**Computed band gap, mean nearest-neighbour distance, effective electron mass and formation energy across crystals that contain potassium**

The table below lists the band gap, mean nearest-neighbour distance, effective electron mass and formation energy of 15 crystals that contain potassium, all calculated with PBEsol in GPAW.

| crystal | band gap (eV) | mean nearest-neighbour distance (Å) | electron mass (mₑ) | formation energy (eV/atom) |
|---|---|---|---|---|
| K5NaSb2 (P3m1) | 0.4 | 3.38 | 0.1 | −0.3933 |
| KYSn2O6 (Fm-3m) | 1.7 | 2.17 | 0.2 | −1.9810 |
| K10Au2As3P (P3m1) | 0.4 | 2.96 | 0.2 | −0.4129 |
| K4ZnP2 (C222_1) | 1.2 | 2.83 | 0.2 | −0.3661 |
| K5AuAsP (P6_3mc) | 0.5 | 2.94 | 0.3 | −0.4019 |
| K2NbBiO6 (Fm-3m) | 0.6 | 2.17 | 0.3 | −1.8959 |
| K2AlInTe4 (I-42m) | 1.2 | 2.90 | 0.3 | −0.7145 |
| K4AgAuAs2 (C2/m) | 1.0 | 2.94 | 0.3 | −0.4337 |
| K2BaS2 (P-3m1) | 2.7 | 3.07 | 0.3 | −1.4569 |
| RbK2Ta3B2O12 (Amm2) | 2.7 | 1.85 | 0.5 | −2.6710 |
| K4Au6S5 (P31m) | 2.0 | 2.56 | 0.6 | −0.5792 |
| KAl2TlCl8 (Cmmm) | 3.7 | 2.50 | 0.6 | −1.4836 |
| K2PtS2 (Immm) | 1.1 | 2.70 | 0.6 | −0.9743 |
| K2S3 (Pnma) | 1.1 | 2.50 | 0.7 | −0.8266 |
| Rb2KAsCl5F (I4mm) | 3.4 | 2.58 | 0.9 | −1.6799 |

The mean nearest-neighbour distance spans from 1.85 Å for RbK2Ta3B2O12 up to 3.38 Å for K5NaSb2. Sorting the table by formation energy shows that the mean nearest-neighbour distance mostly increases along with it, in the sense that a higher formation energy tends to go with a larger mean nearest-neighbour distance. Not every crystal fits, though. K4ZnP2 has a formation energy of −0.3661 eV/atom against −1.4569 eV/atom for K2BaS2, but its mean nearest-neighbour distance, at 2.83 Å, is smaller than the 3.07 Å of K2BaS2. K2S3 does not follow the tendency either. Its formation energy of −0.8266 eV/atom is higher than the −1.6799 eV/atom of Rb2KAsCl5F, while its mean nearest-neighbour distance of 2.50 Å is smaller than that of Rb2KAsCl5F, which is 2.58 Å.